### Crystals of space group P-6m2 that contain phosphorus: density and mean nearest-neighbour distance

In GPAW 26.7.0, with PBE, the density and mean nearest-neighbour distance were calculated for 7 crystals of space group P-6m2 that contain phosphorus, and the table reports the results. Mean atomic masses in the table follow directly from the formulas and are not results of the calculations.

```
crystal   density (g/cm³)  mean atomic mass (u)  mean nearest-neighbour distance (Å)
MgCo6P4               6.6                    46                                 2.28
Fe2BiP                9.3                    88                                 2.42
Cs4SnPI3              3.3                   118                                 3.50
KBa2PCl2              3.3                    69                                 3.21
SrInP                 4.7                    78                                 2.96
Ti2PI                 5.5                    63                                 2.61
Cs6AsP                3.8                   113                                 3.69
```

Crystals with a larger mean nearest-neighbour distance mostly have a lower density. With a mean nearest-neighbour distance of 3.69 Å, Cs6AsP exceeds KBa2PCl2 (3.21 Å) in this respect, yet the density of Cs6AsP, 3.8 g/cm³, is higher than that of KBa2PCl2, 3.3 g/cm³.